Data on crystals that contain yttrium: elastic constant C44, Poisson's ratio and bulk modulus

Each of the 8 crystals that contain yttrium below appears with its elastic constant C44, Poisson's ratio and bulk modulus, computed with MACE-MPA-0 in MACE.

```
crystal	structure	C44 (GPa)	Poisson's ratio	bulk modulus (GPa)
LaYAl2O6	P4/mmm	135.95	0.24	194.19
LaYRu6B4	P6/mmm	60.52	0.33	179.61
LaYCr2O6	R3	78.81	0.30	164.41
YScO3	R-3	70.94	0.30	150.04
YInO3	R3c	59.18	0.33	145.14
YAlN2	P-6m2	107.61	0.31	131.29
YHg	CsCl type	31.56	0.33	62.75
CaY	CsCl type	26.38	0.29	27.72
```

Where the bulk modulus is higher, the elastic constant C44 is in most cases higher too. This does not hold for LaYRu6B4 and YAlN2. The bulk modulus of LaYRu6B4 is higher (179.61 GPa against 131.29 GPa), while its elastic constant C44 is lower (60.52 GPa against 107.61 GPa). A mean elastic constant C44 of 91.76 GPa holds for the 3 crystals that contain lanthanum, against 59.13 GPa for all others. At 135.95 GPa, the elastic constant C44 of LaYAl2O6 is the highest in the table, while CaY has the lowest, 26.38 GPa.